# Maximum atomic spin moment and density of states near the Fermi level across a set of crystals of space group Fm-3m

In VASP, with r2SCAN+rVV10, the maximum atomic spin moment and density of states near the Fermi level were calculated for 8 crystals of space group Fm-3m, and the table reports the results. Before these calculations, all structures were relaxed with r2SCAN.

| crystal | max. spin moment of an atom (μB) | DOS within 0.2 eV of the Fermi level (states/eV per atom) |
|---|---|---|
| Sr2CrSnO6 | 2.08 | 0.426 |
| Sr2CrGeO6 | 2.12 | 0.365 |
| Sr2HfCrO6 | 2.06 | 0.397 |
| Cs2NaVCl6 | 1.92 | 0.767 |
| Sr2CrPbO6 | 2.07 | 0.480 |
| AlFe6SnC2 | 2.06 | 0.701 |
| Sr2TiCrO6 | 2.04 | 0.365 |
| La2CrNiO6 | 2.40 | 0.642 |

Across this set, the density of states near the Fermi level does not follow the maximum atomic spin moment in any clear way. With a maximum atomic spin moment of 2.07 μB for Sr2CrPbO6 and 2.06 μB for AlFe6SnC2, the two are almost alike in this respect, while their densities of states near the Fermi level of 0.480 states/eV per atom and 0.701 states/eV per atom differ clearly. Of the entries, 5 contain strontium, and their mean density of states near the Fermi level is 0.407 states/eV per atom, compared with 0.703 states/eV per atom for the remaining crystals.